Films that contain lutetium: calculated electron affinity, ionisation energy and surface energy

What follows is a table of 10 films that contain lutetium with their electron affinity, ionisation energy and surface energy, each value calculated with r2SCAN in the unnamed plane-wave code.

```
crystal          crystal structure    film  electron affinity (eV)  ionisation energy (eV)  surface energy (J/m²)
LuVO4(110)                I4_1/amd  10.0 Å                    4.87                     7.9                   0.96
LuTaO4(010)                     Pc  15.1 Å                    3.47                     7.6                   1.09
LuGaO3(11-20)                  R3c  10.8 Å                    3.49                     6.9                   1.36
Lu2Se3(010)                   Immm   5.5 Å                    3.68                     6.0                   0.41
Lu4S5O(100)                     C2   4.9 Å                    3.01                     5.6                   0.74
NaLuSeS(100)                I4_1md  11.2 Å                    2.69                     5.3                   0.40
Lu2Si3N4O3(100)            P-42_1m  11.4 Å                    2.98                     4.8                   2.75
La3LuO6(010)                    Cm   3.8 Å                    1.13                     4.3                   0.91
Ba3Lu2O6(101)               I4/mmm  12.6 Å                    1.08                     4.2                   0.75
Lu2YN3(010)                   Immm   9.6 Å                    2.77                     3.2                   1.25
```

Of all the crystals in the table, LuVO4(110) has the largest electron affinity, at 4.87 eV, while Ba3Lu2O6(101) has the smallest, at 1.08 eV. The ionisation energy follows the electron affinity fairly well, in the sense that crystals whose electron affinity is larger mostly have a higher ionisation energy too. An example that does not follow the pattern is Lu2Se3(010), whose electron affinity of 3.68 eV exceeds the 3.47 eV of LuTaO4(010), while the ionisation energy of Lu2Se3(010) (6.0 eV) is lower than that of LuTaO4(010) (7.6 eV). A further case is Lu2YN3(010) set against La3LuO6(010). Even though the electron affinity of Lu2YN3(010) (2.77 eV) is larger than that of La3LuO6(010) (1.13 eV), its ionisation energy is lower, at 3.2 eV compared with 4.3 eV for La3LuO6(010).